For 11 crystals of space group Pmm2 the table gives maximum zone-centre phonon frequency without LO shift and transverse speed of sound, each value calculated at the SevenNet-0 level with SevenNet 0.13.0.

| crystal | max. phonon at Γ, no LO shift (cm⁻¹) | transverse speed of sound (km/s) |
|---|---|---|
| WMo3C4 | 652 | 3.654 |
| Hf3NbO8 | 617 | 2.181 |
| Ti2TaNbN4 | 602 | 3.626 |
| TaNbCN | 588 | 3.387 |
| TiMoN2 | 523 | 4.099 |
| Ni3Ir | 264 | 2.341 |
| CoNi2Pt | 253 | 2.350 |
| TaNb3Co12 | 235 | 1.931 |
| TiVCo2 | 222 | 2.126 |
| ZrHf3Se8 | 190 | 1.525 |
| PtRhMo2 | 169 | 2.061 |

WMo3C4 comes out with the highest maximum zone-centre phonon frequency without LO shift in the table, 652 cm⁻¹, while PtRhMo2 has the lowest, 169 cm⁻¹. There is a tendency here: where the transverse speed of sound is higher, the maximum zone-centre phonon frequency without LO shift is usually higher too. An exception is TiMoN2: its transverse speed of sound is higher than that of Hf3NbO8 (4.099 km/s against 2.181 km/s), yet its maximum zone-centre phonon frequency without LO shift is lower (523 cm⁻¹ against 617 cm⁻¹). Of the crystals here, 3 contain nitrogen. Their mean maximum zone-centre phonon frequency without LO shift is 571 cm⁻¹, against 325 cm⁻¹ for the others.